# Calculated maximum shift of a host atom, defect formation energy and maximum gap near the Fermi level of point defects in crystals that contain magnesium

Table contents: maximum shift of a host atom, defect formation energy and maximum gap near the Fermi level of 12 point defects in crystals that contain magnesium, from PBE calculations performed with VASP 6.6.1.

| crystal | crystal structure | defect | max. shift of a host atom (Å) | defect formation energy (eV) | max. gap near the Fermi level (eV) |
|---|---|---|---|---|---|
| MgAlGaO4 | Imma | Ga vacancy, cell of 27 atoms | 0.190 | 8.69 | 3.362 |
| MgAl4CdO8 | F-43m | O vacancy (next to 3 Al and 1 Mg), cell of 27 atoms | 0.124 | 6.60 | 1.769 |
| Mg4CdSe5 | R3m | Se vacancy (site 1 of 5), cell of 29 atoms | 0.935 | 3.47 | 1.535 |
| MgZn2O3 | Cm | Mg vacancy (site 1 of 2), cell of 23 atoms | 0.221 | 7.93 | 1.445 |
| MgZn3O4 | Pm-3m | O vacancy (next to 2 Mg and 4 Zn), cell of 31 atoms | 0.131 | 4.53 | 1.346 |
| MgZn4O5 | Cm | Zn vacancy (site 4 of 4), cell of 29 atoms | 0.245 | 5.43 | 1.312 |
| MgSnP2 | I-42d | Mg-on-Sn antisite, cell of 32 atoms | 0.080 | 1.22 | 1.234 |
| MgGa4CdO8 | F-43m | O vacancy (next to 1 Cd and 3 Ga), cell of 27 atoms | 0.598 | 3.52 | 0.910 |
| Rb2Mg2BiSb | P4mm | Sb-on-Bi antisite, cell of 24 atoms | 0.032 | -0.31 | 0.744 |
| Mg4TeSeS2 | Cmmm | S vacancy, cell of 31 atoms | 0.219 | 3.96 | 0.678 |
| MgZnSe2 | R-3m | H interstitial, cell of 29 atoms | 0.386 | 1.09 | 0.428 |
| Mg2ZnAsP | P3m1 | As-on-Zn antisite, cell of 30 atoms | 0.172 | 2.10 | 0.205 |

The maximum gap near the Fermi level of the Ga vacancy in MgAlGaO4, 3.362 eV, is the maximum of the set. The minimum, 0.205 eV, belongs to the As-on-Zn antisite in Mg2ZnAsP. Crystals with a higher defect formation energy tend to have a larger maximum gap near the Fermi level. The Zn vacancy in MgZn4O5 deviates from this trend: its defect formation energy (5.43 eV) exceeds that of the Se vacancy in Mg4CdSe5 (3.47 eV), yet its maximum gap near the Fermi level (1.312 eV) is smaller than that of the Se vacancy in Mg4CdSe5 (1.535 eV). Another exception concerns the S vacancy in Mg4TeSeS2 and the Mg-on-Sn antisite in MgSnP2. Although the S vacancy in Mg4TeSeS2 has the higher defect formation energy of the two (3.96 eV against 1.22 eV), the maximum gap near the Fermi level of the S vacancy in Mg4TeSeS2 is smaller (0.678 eV against 1.234 eV). Mean maximum gap near the Fermi level: 1.691 eV for the 6 crystals that contain oxygen, 0.804 eV for the rest. Defects are treated in the neutral charge state. Formation energies are given relative to the pure elements as reservoirs.